**Effective electron mass and minimum direct gap of crystals that contain hafnium**

The following table covers 9 crystals that contain hafnium and gives their effective electron mass and minimum direct gap as calculated with r2SCAN in GPAW. The calculations do not produce the mean atomic mass. The formula determines it. Calculations of this kind do not show whether all of these crystals can be made, and some of them exist only on paper.

```
crystal             electron mass (mₑ)  minimum direct gap (eV)  mean atomic mass (u)
Zr2HfTiO8 (P2)                   0.941                      3.4                  44.7
Hf2SiSnO8 (Imm2)                 0.441                      3.3                  52.6
HfAl2PbO6 (P4/mmm)               0.562                      3.4                  53.6
KScHf2O6 (Pmm2)                  1.027                      4.4                  53.7
ZrHfO4 (Pmmn)                    0.998                      4.8                  55.6
HfTiSn2O6 (Fm-3m)                0.261                      2.2                  56.0
Zr2HfPb3O9 (P3m1)                0.363                      3.5                  75.1
BaHfSO2 (P4/mmm)                 0.411                      2.9                  76.0
Ba4ZrHf3S12 (P-1)                0.315                      1.5                  78.0
```

- A larger effective electron mass usually goes with a larger minimum direct gap in this set.
- The trend fails for Hf2SiSnO8 against Zr2HfPb3O9: Hf2SiSnO8 leads in effective electron mass (0.441 mₑ against 0.363 mₑ), but its minimum direct gap is smaller (3.3 eV against 3.5 eV).
- The minimum direct gap ranges from 1.5 eV for Ba4ZrHf3S12 up to 4.8 eV for ZrHfO4.